**Calculated band gap, volume per atom and formation energy of crystals of space group Cm that contain phosphorus**

The table lists the band gap, volume per atom and formation energy of 12 crystals of space group Cm that contain phosphorus, calculated with PBE+D3 in CP2K 2026.2.

```
crystal         band gap (eV)  volume per atom (Å³)  formation energy (eV/atom)
In2AsP                   0.00                27.530                       -0.23
Al5InAs2P4               1.09                22.263                       -0.52
Al2InAsP2                1.34                23.125                       -0.47
Cd2SbPS6                 1.13                23.480                       -0.37
Al2GaAs2P                1.52                22.340                       -0.50
Al7InSb4As2P2            0.70                26.237                       -0.31
GaIn4Sb3P2               0.00                30.475                       -0.19
Al5In3Sb4As2P2           0.41                27.592                       -0.25
Al4Sb3P                  0.68                27.115                       -0.23
Al3AsP2                  1.46                21.424                       -0.60
Al4SbAs2P                0.91                23.924                       -0.40
Al2InAs2P                1.27                23.969                       -0.45
```

- Sorting by band gap roughly reverses the order by formation energy: a larger band gap mostly goes with a lower formation energy.
- Al2InAsP2 and Al5InAs2P4 break the pattern. Al2InAsP2 has the larger band gap, 1.34 eV to 1.09 eV, but its formation energy is higher, -0.47 eV/atom to -0.52 eV/atom.
- Averaged over the 9 crystals that contain aluminium, the band gap is 1.04 eV. For the rest it is 0.38 eV.